# Calculated density and volume per atom of crystals of space group I-42d

For 7 crystals of space group I-42d we compute the density and volume per atom with PET-OMat-S, using UPET 0.3.1, and collect the results in the table below.

\begin{tabular}{lrr}
\hline
crystal & density (g/cm³) & volume per atom (Å³) \\
\hline
ZnSnSb2 & 5.41 & 32.83 \\
ZnCdTe2 & 5.49 & 32.75 \\
InCuTe2 & 5.77 & 31.17 \\
MgHfAs2 & 5.23 & 27.98 \\
NaGaSe2 & 3.76 & 27.66 \\
LiAlS2 & 2.02 & 20.10 \\
Ge2SiN4 & 4.95 & 10.99 \\
\hline
\end{tabular}

A larger volume per atom tends to go with a higher density in this table. ZnSnSb2 and InCuTe2 depart from the trend. With a volume per atom of 32.83 Å³, ZnSnSb2 exceeds InCuTe2 (31.17 Å³), yet the density of ZnSnSb2, 5.41 g/cm³, is lower than that of InCuTe2, 5.77 g/cm³.

The density of a crystal equals the mean atomic mass divided by the volume per atom. With the mass in u and the volume in Å³, multiplying the quotient by 1.6605 gives the density in g/cm³. For the volume per atom, ZnSnSb2 marks the upper end of the table at 32.83 Å³, and Ge2SiN4 marks the lower end at 10.99 Å³.